# Maximum shift of a host atom, defect formation energy and outward shift of the neighbours computed for a set of point defects in crystals that contain selenium

The table below lists the maximum shift of a host atom, defect formation energy and outward shift of the neighbours of 9 point defects in crystals that contain selenium, all calculated with PET-MAD-S 1.6+D3(BJ) in UPET 0.3.1.

\begin{tabular}{lrrrrr}
\hline
crystal & crystal structure & defect & max. shift of a host atom (Å) & defect formation energy (eV) & mean outward shift of neighbours (Å) \\
\hline
W4MoSe5S5 & Cm & S-on-Se antisite (site 4 of 5), cell of 30 atoms & 0.054 & -0.572 & -0.01 \\
Zn2SeS & R3m & S-on-Se antisite, cell of 28 atoms & 0.081 & -0.431 & -0.08 \\
GaCuSeS & I2\_12\_12\_1 & S-on-Se antisite, cell of 32 atoms & 0.173 & -0.410 & -0.11 \\
W2SeS3 & P3m1 & Se-on-S antisite (site 2 of 3), cell of 24 atoms & 0.027 & 0.572 & 0.03 \\
BiSb3Te3Se3 & Pm & Te vacancy (next to 1 Bi and 2 Sb), cell of 39 atoms & 0.644 & 1.587 & -0.13 \\
W4SeS7 & – & S vacancy (site 1 of 3), sheet, cell of 35 atoms & 0.100 & 3.286 & 0.02 \\
Ga7InSe7S & P3m1 & Se vacancy (site 1 of 7), cell of 47 atoms & 0.322 & 3.391 & -0.32 \\
Mo2Se3S & P3m1 & Mo vacancy (next to 6 Se), cell of 23 atoms & 0.061 & 5.057 & -0.05 \\
Zr2Sn2Se5S3 & Cm & Zr vacancy (next to 2 S and 4 Se), cell of 23 atoms & 1.227 & 7.395 & -0.15 \\
\hline
\end{tabular}

No crystal in the table has an outward shift of the neighbours above that of the Se-on-S antisite in W2SeS3 (0.03 Å) or below that of the Se vacancy in Ga7InSe7S (-0.32 Å). Crystals with a larger maximum shift of a host atom tend to have a smaller outward shift of the neighbours, though this is a tendency and not a strict rule.

For the S vacancy in W4SeS7 and the Mo vacancy in Mo2Se3S the rule breaks down. The maximum shift of a host atom is 0.100 Å for the S vacancy in W4SeS7 and 0.061 Å for the Mo vacancy in Mo2Se3S, while the outward shift of the neighbours is 0.02 Å for the S vacancy in W4SeS7 and -0.05 Å for the Mo vacancy in Mo2Se3S, so the outward shift of the neighbours of the S vacancy in W4SeS7 is larger. The 3 crystals that contain tungsten have a mean outward shift of the neighbours of 0.01 Å. The others average -0.14 Å.

The defect energies refer to neutral defects, with atoms exchanged with the pure elements.